I calculated mean nearest-neighbour distance and Fermi velocity for 13 crystals of space group R3m with PBE, using VASP. The results are collected in the table below.

| crystal | mean nearest-neighbour distance (Å) | mean Fermi velocity (×10⁵ m/s) |
|---|---|---|
| TiVWC | 2.288 | 2.29 |
| Ni2PdPt | 2.541 | 2.76 |
| VWN | 2.074 | 3.22 |
| AlCoAg | 2.537 | 3.28 |
| NbSiC2 | 1.967 | 3.33 |
| MnCrTe2 | 2.721 | 3.43 |
| TaWSiC | 2.281 | 4.14 |
| AlGaAsN | 2.077 | 4.76 |
| HgSnBi2 | 2.939 | 5.16 |
| TaSiGeC | 2.068 | 5.50 |
| InAuSb2 | 2.746 | 5.71 |
| TaAlSiC | 2.256 | 6.36 |
| Li2Cu | 2.663 | 8.28 |

In this table, knowing the mean nearest-neighbour distance of a crystal tells me little about its Fermi velocity. I find the largest mean nearest-neighbour distance for HgSnBi2 (2.939 Å) and the smallest for NbSiC2 (1.967 Å). The mean nearest-neighbour distance hardly separates TiVWC from TaAlSiC (2.288 Å against 2.256 Å). The Fermi velocity, however, does: 2.29 ×10⁵ m/s for TiVWC, 6.36 ×10⁵ m/s for TaAlSiC.